Table: distance to the site's neighbours and substitution energy for point defects in crystals that contain selenium

We calculate distance to the site's neighbours and substitution energy for 17 point defects in crystals that contain selenium with PBE, using VASP 6.6.1, and list them below.

| crystal | crystal structure | defect | mean distance to neighbours (Å) | substitution energy (eV) |
|---|---|---|---|---|
| ZnCdSeS | P3m1 | N-doped, −1% biaxial strain in the (0001) plane, cell of 36 atoms | 2.135 | 3.4 |
| ZnCdSe2 | R3m | Au-doped, cell of 28 atoms | 2.591 | 1.9 |
| AlAgSe2 | I-42d | Zn-doped, cell of 32 atoms | 2.469 | 1.4 |
| ZnHgTeSe | Pmm2 | Bi-doped, cell of 32 atoms | 2.785 | 1.4 |
| Cd2TeSe | P3m1 | As-doped, cell of 36 atoms | 2.619 | 1.4 |
| GaInCu2Se4 | I-4 | Hg-doped, cell of 32 atoms | 2.677 | 1.2 |
| NaTiCu3Se4 | P-43m | Mg-doped, cell of 36 atoms | 2.599 | 1.2 |
| YSe | rock salt | Te-doped, cell of 32 atoms | 3.035 | 1.1 |
| AlAgSeS | R3m | Sb-doped, +3% biaxial strain in the (0001) plane, cell of 28 atoms | 2.717 | 1.0 |
| MnSe | NiAs type | Ag-doped, cell of 36 atoms | 2.780 | 1.0 |
| Sn2Pb3SeS4 | Cm | Bi-doped, cell of 30 atoms | 2.935 | 0.7 |
| Sn2SeS3 | R-3m | Te-doped, cell of 24 atoms | 2.910 | 0.6 |
| Pd3PtTe4Se4 | P3m1 | S-doped, cell of 36 atoms | 2.506 | 0.3 |
| MgZnSe2 | R-3m | Ga-doped, cell of 28 atoms | 2.709 | 0.2 |
| Ag3SbSe3 | R3c | Cd-doped, cell of 28 atoms | 2.605 | 0.1 |
| PtTeSe | P-3m1 | Rh-doped, cell of 24 atoms | 2.646 | -0.1 |
| Cu2HgSiSe4 | I-4 | Ga-doped, cell of 32 atoms | 2.461 | -0.4 |

The distance to the site's neighbours is largest for Te-doped YSe, at 3.035 Å, and smallest for N-doped ZnCdSeS, at 2.135 Å. No clear trend links substitution energy to distance to the site's neighbours in this table. Of the crystals listed, 3 contain cadmium. Their mean distance to the site's neighbours is 2.448 Å, that of the others 2.702 Å.

All defects here carry no charge, and their energies assume exchange of atoms with the pure elements.